Results for crystals with the half-Heusler structure that contain antimony: bulk modulus and density

Using the unnamed code at the r2SCAN level, I obtained the bulk modulus and density of 6 crystals with the half-Heusler structure that contain antimony, as listed below.

| crystal | bulk modulus (GPa) | density (g/cm³) |
|---|---|---|
| MnPdSb | 103 | 7.866 |
| MnPtSb | 118 | 10.297 |
| ScPdSb | 109 | 7.112 |
| VFeSb | 175 | 7.976 |
| ScPtSb | 124 | 9.375 |
| MnCuSb | 81 | 7.063 |

In this table MnPtSb has the highest density, 10.297 g/cm³, and MnCuSb the lowest, 7.063 g/cm³. Crystals with a higher bulk modulus mostly have a higher density as well. Not every pair follows this. For VFeSb the bulk modulus is 175 GPa and for MnPtSb it is 118 GPa, so VFeSb has the higher bulk modulus, yet the density of VFeSb, 7.976 g/cm³, is lower than that of MnPtSb, 10.297 g/cm³.